Below are calculated values of the longitudinal speed of sound and volume per atom for 17 crystals of space group Cmmm, obtained with SevenNet-l3i5 in SevenNet 0.13.0.

| crystal | longitudinal speed of sound (km/s) | volume per atom (Å³) |
|---|---|---|
| SiGeO4 | 9.287 | 8.785 |
| VMnO4 | 8.150 | 10.042 |
| Sc2AlInN4 | 8.146 | 11.148 |
| TiTeO4 | 6.994 | 12.388 |
| ScTaO4 | 6.876 | 12.203 |
| ZrTeO4 | 6.556 | 14.034 |
| ZrHf2SnO8 | 6.531 | 12.856 |
| Ba3Zr2HfO9 | 6.404 | 15.224 |
| Ir3RuO8 | 5.927 | 10.954 |
| Mg2ZnSnO4 | 5.917 | 11.731 |
| HfTeO4 | 5.778 | 13.708 |
| NbBiO4 | 5.532 | 14.588 |
| Lu3TaO7 | 5.509 | 13.015 |
| YNiRh4 | 5.327 | 16.625 |
| ZrTi2C | 5.005 | 15.898 |
| Ge4TeSe3 | 4.143 | 23.926 |
| LaZn2Pt3 | 3.863 | 18.659 |

The longitudinal speed of sound and the volume per atom broadly move in opposite directions: a higher longitudinal speed of sound usually comes with a smaller volume per atom. A counterexample is TiTeO4, whose longitudinal speed of sound (6.994 km/s) is higher than that of Ir3RuO8 (5.927 km/s) but whose volume per atom (12.388 Å³) is larger than the value for Ir3RuO8 (10.954 Å³).